Table of maximum zone-centre phonon frequency without LO shift, effective electron mass and density: crystals that contain nitrogen

For 11 crystals that contain nitrogen, the table shows maximum zone-centre phonon frequency without LO shift, effective electron mass and density. These are results of r2SCAN calculations run in the unnamed plane-wave code. The mean atomic mass comes from the formula, not from the calculations. Not all of these crystals need be possible to make. Some of them exist only on paper, and calculations like these cannot tell which.

```
crystal            max. phonon at Γ, no LO shift (cm⁻¹)  electron mass (mₑ)  mean atomic mass (u)  density (g/cm³)
LaY4N5 (R-3m)                                    555.13                 0.2                    56             6.08
Y2ScInN4 (R-3m)                                  597.92                 0.4                    49             6.14
YSc2In2N5 (Imm2)                                 611.54                 0.3                    48             6.32
Sc2GaN3 (P-3m1)                                  667.47                 0.4                    34             5.22
Sc3AlN4 (C2/m)                                   683.48                 0.3                    27             4.25
GaN (wurtzite)                                   696.64                 0.2                    42             6.11
AlGaIn2N4 (Cm)                                   698.56                 0.1                    48             6.09
Sc3Ga2N5 (I4/mmm)                                725.16                 0.3                    34             5.34
Si3Ge2SnN8 (Pm)                                 1046.71                 0.4                    33             4.60
AlIn2B3N6 (P31m)                                1105.18                 0.3                    31             5.31
NaLi3H8N4 (C2)                                  3491.76                 0.5                     7             1.26
```

Broadly, as the mean atomic mass rises here, the maximum zone-centre phonon frequency without LO shift falls. AlGaIn2N4 goes against this. Its mean atomic mass is higher than that of Sc2GaN3 (48 u against 34 u), yet its maximum zone-centre phonon frequency without LO shift is higher (698.56 cm⁻¹ against 667.47 cm⁻¹). The same holds for Sc3Ga2N5 compared with Sc3AlN4. The mean atomic mass of Sc3Ga2N5, 34 u, is higher than the 27 u of Sc3AlN4, yet its maximum zone-centre phonon frequency without LO shift, 725.16 cm⁻¹, is higher than 683.48 cm⁻¹.